I ran r2SCAN calculations in the unnamed code for 6 vanadium-doped crystals that contain sulfur, and the table gives their change in volume per atom, maximum atomic spin moment and distance to the site's neighbours.

| crystal | crystal structure | defect | change in volume (%) | max. spin moment of an atom (μB) | mean distance to neighbours (Å) |
|---|---|---|---|---|---|
| ZnS | P6_3mc | V-doped, cell of 32 atoms | 0.68 | 2.39 | 2.3777 |
| CuSbS2 | Pnma | V-doped, cell of 32 atoms | 0.24 | 1.98 | 2.3493 |
| Cu2SiS3 | Cc | V-doped, cell of 36 atoms | 0.71 | 1.31 | 2.2647 |
| BaAu2SnS4 | C222_1 | V-doped, cell of 32 atoms | -0.95 | 1.02 | 2.2489 |
| ZnAg2SnS4 | I-42m | V-doped, cell of 32 atoms | -1.95 | 1.08 | 2.2396 |
| BeAg2SnS4 | I-4 | V-doped, cell of 32 atoms | -2.05 | 1.06 | 2.2383 |

Crystals with a larger distance to the site's neighbours mostly have a larger change in volume per atom as well. The tendency does not hold for V-doped ZnS and V-doped Cu2SiS3. With 2.3777 Å against 2.2647 Å, V-doped ZnS has the larger distance to the site's neighbours, but its change in volume per atom, 0.68 %, is smaller than that of V-doped Cu2SiS3, 0.71 %.

Averaged over the 3 crystals that contain tin, the change in volume per atom is -1.65 %. For the rest it is 0.54 %. Of the crystals in the table, V-doped Cu2SiS3 has the largest change in volume per atom, at 0.71 %, and V-doped BeAg2SnS4 has the smallest change in volume per atom, at -2.05 %.